# Crystals that contain caesium: electronic permittivity, maximum zone-centre phonon frequency without LO shift and band gap

Listed are 11 crystals that contain caesium with their electronic permittivity, maximum zone-centre phonon frequency without LO shift and band gap, as calculated with PBEsol in Quantum ESPRESSO 7.5. The column for mean atomic mass reflects the formula alone, not the calculations.

```
crystal              electronic relative permittivity  max. phonon at Γ, no LO shift (cm⁻¹)  band gap (eV)  mean atomic mass (u)
Cs2PdC2 (P-3m1)                                  5.39                               1842.72            1.6                    79
Cs2SrV4O12 (P4/mmm)                              3.33                                990.03            2.6                    39
CsAsF6 (R-3)                                     2.07                                660.69            5.1                    40
Cs2PtCl6 (Fm-3m)                                 3.26                                333.81            1.9                    75
Cs2LaAgCl6 (Fm-3m)                               3.27                                288.95            3.6                    73
CsCaBr3 (P6_3/mmc)                               3.06                                281.59            4.1                    83
Cs2NaScI6 (Fm-3m)                                4.05                                209.87            2.2                   110
Cs2IF (P4/mbm)                                   2.87                                190.34            3.2                   103
Cs2AgSbBr6 (Fm-3m)                               6.10                                172.62            0.6                    97
CsKIBr (P4mm)                                    2.73                                 92.83            3.9                    95
Cs3RbI4 (Im-3m)                                  3.47                                 71.42            3.5                   124
```

The electronic permittivity broadly runs against the band gap: crystals whose band gap is larger mostly have a lower electronic permittivity. Cs3RbI4 departs from this: its band gap is larger than that of Cs2PtCl6 (3.5 eV against 1.9 eV), yet its electronic permittivity is higher (3.47 against 3.26). The tendency likewise fails for Cs2LaAgCl6 and Cs2IF, since Cs2LaAgCl6 combines the larger band gap, 3.6 eV against 3.2 eV, with a higher electronic permittivity, 3.27 against 2.87. Of the crystals listed, CsAsF6 has the largest band gap (5.1 eV) and Cs2AgSbBr6 the smallest band gap (0.6 eV).